Point defects in crystals that contain chlorine: defect formation energy and gap between filled and empty levels

We ran PBEsol calculations in Quantum ESPRESSO for 8 point defects in crystals that contain chlorine. The table shows the resulting defect formation energy and gap between filled and empty levels.

```
crystal      crystal structure                                      defect  defect formation energy (eV)  gap between filled and empty levels (eV)
CsKCl2                    Cmcm          Cs-on-K antisite, cell of 32 atoms                           0.2                                     4.558
Cs2LiSbCl6              P4/mmm            H interstitial, cell of 31 atoms                           0.7                                     0.000
Cs2SbCl6              I4_1/amd  Cl vacancy (site 3 of 4), cell of 35 atoms                           1.0                                     0.000
Li2AgCl3                  Immm           Cl interstitial, cell of 31 atoms                           1.2                                     0.017
CsAuCl3                 I4/mmm  Cl vacancy (site 1 of 2), cell of 29 atoms                           1.9                                     0.000
CrH12IN4Cl2               C2/m          N-on-Cl antisite, cell of 40 atoms                           2.6                                     1.748
Na3ClO                   Pm-3m                Na vacancy, cell of 34 atoms                           2.7                                     0.000
CsCl                 CsCl type           Cs interstitial, cell of 33 atoms                           3.8                                     0.076
```

Knowing the gap between filled and empty levels tells little about the defect formation energy here.

No charged defects are considered. Each energy is for atoms exchanged with the pure elements.